I calculated the maximum atomic spin moment and gap between filled and empty levels of 6 point defects in crystals that contain manganese with TPSS, using VASP, and collect the results in the table below. Before these calculations, I had relaxed all structures with PBEsol.

```
crystal   crystal structure                                     defect  max. spin moment of an atom (μB)  gap between filled and empty levels (eV)
Na6MnTe4             P6_3mc                                   12.5% Sb                             4.164                                      0.12
TiMnO3                  R3c                 Cr-doped, cell of 40 atoms                             4.183                                      0.00
Sr2MnO4              I4/mmm           O interstitial, cell of 29 atoms                             2.519                                      0.63
Li2MnF6            P4_2/mnm  F vacancy (site 1 of 2), cell of 35 atoms                             3.543                                      0.90
BaMn2Sb2             I4/mmm                 Sr-doped, cell of 25 atoms                             3.606                                      0.08
MnS                    R-3m                S vacancy, cell of 27 atoms                             4.165                                      0.61
```

I find the largest gap between filled and empty levels for the F vacancy in Li2MnF6 (0.90 eV) and the smallest gap between filled and empty levels for Cr-doped TiMnO3 (0.00 eV). Crystals with a larger maximum atomic spin moment tend to have a smaller gap between filled and empty levels, although the trend is not strict. This does not hold for the S vacancy in MnS and Sr-doped BaMn2Sb2. Although the S vacancy in MnS has the larger maximum atomic spin moment (4.165 μB against 3.606 μB), its gap between filled and empty levels (0.61 eV) is larger than that of Sr-doped BaMn2Sb2 (0.08 eV). With maximum atomic spin moments of 4.183 μB and 4.165 μB, Cr-doped TiMnO3 and the S vacancy in MnS are almost alike in this respect. Their gaps between filled and empty levels, however, are distinctly different: 0.00 eV and 0.61 eV.